Effective electron mass, electronic permittivity, mean nearest-neighbour distance and density for a set of crystals that contain tin

The table lists the effective electron mass, electronic permittivity, mean nearest-neighbour distance and density of 11 crystals that contain tin, calculated with r2SCAN in the unnamed plane-wave code.

```
crystal       structure  electron mass (mₑ)  electronic relative permittivity  mean nearest-neighbour distance (Å)  density (g/cm³)
HfSn3O8           P-42m                0.26                             4.676                                 2.02              8.1
BaCaSn2O6          Amm2                0.22                             4.044                                 2.15              6.2
MgZn3SiSnO8         R3m                0.29                             3.858                                 1.87              5.6
Si3SnO8            C2/m                0.39                             3.497                                 1.80              5.2
Ge3SnSe8             C2                0.36                             6.455                                 2.38              4.6
Sn2Se3S              C2                0.29                             5.934                                 2.48              4.4
Mg2SiSnN4          P2_1                0.30                             4.774                                 1.90              4.3
MgCdSn2P4           I-4                0.12                             9.223                                 2.53              4.1
Mg4Si2GeSnN8         P1                0.32                             4.553                                 1.86              4.1
Si5SnN8              Pm                0.52                             4.290                                 1.75              3.9
SrLi2SnS4         I-42m                0.67                             4.654                                 2.50              3.2
```

The mean nearest-neighbour distance tends to increase with the electronic permittivity: crystals whose electronic permittivity is higher mostly have a larger mean nearest-neighbour distance. Although the electronic permittivity of Ge3SnSe8 (6.455) is higher than that of SrLi2SnS4 (4.654), the mean nearest-neighbour distance of Ge3SnSe8 (2.38 Å) is smaller than that of SrLi2SnS4 (2.50 Å). A further exception is Mg2SiSnN4: its electronic permittivity of 4.774 is higher than that of BaCaSn2O6 (4.044), yet its mean nearest-neighbour distance of 1.90 Å is smaller than that of BaCaSn2O6 (2.15 Å).